Surface energy and mean nearest-neighbour distance across a set of films with (010) faces

Using SevenNet with SevenNet-0, the surface energy and mean nearest-neighbour distance were calculated for 12 films with (010) faces, and the results are gathered in the table.

\begin{tabular}{lrrrr}
\hline
crystal & crystal structure & film & surface energy (J/m²) & mean nearest-neighbour distance (Å) \\
\hline
Al2GaInN4(010) & Cm & 6.4 Å & 1.52 & 1.89 \\
ZrHfO4(010) & P2\_1/m & 5.4 Å & 1.47 & 2.09 \\
Al3Ga2P4N(010) & Cm & 5.6 Å & 0.72 & 2.16 \\
Sc2GaN3(010) & Immm & 8.9 Å & 0.96 & 2.17 \\
FeCoNi(010) & Imm2 & 7.0 Å & 2.13 & 2.45 \\
HfPbS3(010) & Pnma & 7.6 Å & 0.45 & 2.46 \\
NiCu2Pt(010) & C2/m & 8.0 Å & 1.79 & 2.47 \\
VNiPt(010) & Imm2 & 9.1 Å & 2.14 & 2.52 \\
BaMnCoGe2(010) & Fdd2 & 10.6 Å & 0.83 & 2.55 \\
TiTaW2(010) & Cmm2 & 9.0 Å & 2.57 & 2.69 \\
TaNbAl6(010) & C2/m & 5.7 Å & 1.51 & 2.71 \\
AuPdSn8(010) & C222 & 17.4 Å & 0.18 & 2.81 \\
\hline
\end{tabular}

Of all entries, TiTaW2(010) shows the highest surface energy, 2.57 J/m², and AuPdSn8(010) the lowest, 0.18 J/m². Within this table, the mean nearest-neighbour distance and the surface energy show no clear relation to each other.